### Summary of static permittivity and maximum zone-centre phonon frequency without LO shift for crystals of two elements

The table lists the static permittivity and maximum zone-centre phonon frequency without LO shift of 9 crystals of two elements, calculated with PBE in Quantum ESPRESSO.

\begin{tabular}{lrr}
\hline
crystal & static relative permittivity & max. phonon at Γ, no LO shift (cm⁻¹) \\
\hline
BeS (zinc blende) & 7.3 & 560.9 \\
Cs2Te (antifluorite) & 6.5 & 67.1 \\
SrO (rock salt) & 20.6 & 191.8 \\
SrF2 (fluorite) & 7.8 & 270.7 \\
MgSe (wurtzite) & 7.4 & 281.7 \\
CdF2 (rutile) & 7.5 & 428.2 \\
SrCl2 (fluorite) & 8.5 & 171.1 \\
RbF (zinc blende) & 4.0 & 168.9 \\
CaO (rock salt) & 16.6 & 257.0 \\
\hline
\end{tabular}

No clear relation between static permittivity and maximum zone-centre phonon frequency without LO shift showed up in this table. A close match in static permittivity between BeS and MgSe, 7.3 and 7.4, did not carry over to the maximum zone-centre phonon frequency without LO shift, which was 560.9 cm⁻¹ and 281.7 cm⁻¹.